Exercise: densities of states near the Fermi level of crystals that contain silicon

Below are 11 crystals that contain silicon. Their densities of states near the Fermi level were computed at the RPBE level with SIESTA 5.4.2. The geometries used here come from an earlier relaxation with PBEsol. One column is not a calculated result. The mean atomic mass follows from the formula of each crystal.

```
crystal,DOS within 0.2 eV of the Fermi level (states/eV per atom),mean atomic mass (u)
NiSi2 (fluorite),0.29,38.29
ZrTiNiSi3 (Amm2),0.74,47.01
CoPd2Si6 (P-3m1),0.20,48.92
CoPtSi4 (R-3m),0.19,61.06
ZrHf2TaSi4 (Pmm2),0.44,92.69
WSi2 (Fddd),0.28,80.00
SiC (Cm),0.21,20.05
HfSi2 (Fddd),0.30,78.22
ZrHf2VSi4 (Pmm2),0.51,76.44
TiSi (Pnma),0.29,37.98
Ti2Si3Ge (C2),0.36,42.10
```

Of all the crystals, ZrTiNiSi3 has the highest density of states near the Fermi level, with 0.74 states/eV per atom. At the other end stands CoPtSi4, with 0.19 states/eV per atom. Does the density of states near the Fermi level follow the mean atomic mass? For these crystals, no clear pattern emerges. Of the crystals in the table, 3 contain zirconium. Their average density of states near the Fermi level is 0.56 states/eV per atom. For the remaining crystals the average is 0.27 states/eV per atom.